# Calculated electron affinity, ionisation energy and band gap for films with (001) faces

For 7 films with (001) faces, the electron affinity, ionisation energy and band gap were calculated with PBEsol using VASP 6.6.1, and the results are collected in the table below. The crystal structures were relaxed beforehand with r2SCAN, a different method from the one used for the values here.

| crystal | crystal structure | film | electron affinity (eV) | ionisation energy (eV) | band gap (eV) |
|---|---|---|---|---|---|
| HfSe2(001) | P2_1/c | 13.2 Å | 4.5 | 5.41 | 0.948 |
| SiGeO4(001) | P2/c | 9.3 Å | 4.0 | 7.38 | 3.406 |
| Ag4WO4(001) | I4/mmm | 9.7 Å | 3.9 | 5.32 | 1.400 |
| BiS2(001) | C2/m | 22.0 Å | 3.9 | 5.02 | 1.107 |
| InAs(001) | Pa-3 | 3.8 Å | 3.7 | 5.35 | 1.690 |
| NaBF4(001) | Cmcm | 10.4 Å | 1.4 | 9.23 | 7.869 |
| RbF(001) | rock salt | 11.5 Å | 0.7 | 5.73 | 4.990 |

As a rule, though not without exceptions, the crystals with a higher ionisation energy are also those with a larger band gap. An exception is HfSe2(001) compared with Ag4WO4(001): although the ionisation energy of HfSe2(001) is higher (5.41 eV against 5.32 eV), its band gap is smaller (0.948 eV against 1.400 eV). At 7.869 eV, the band gap of NaBF4(001) exceeds that of every other entry, and at 0.948 eV, the band gap of HfSe2(001) is below all the rest.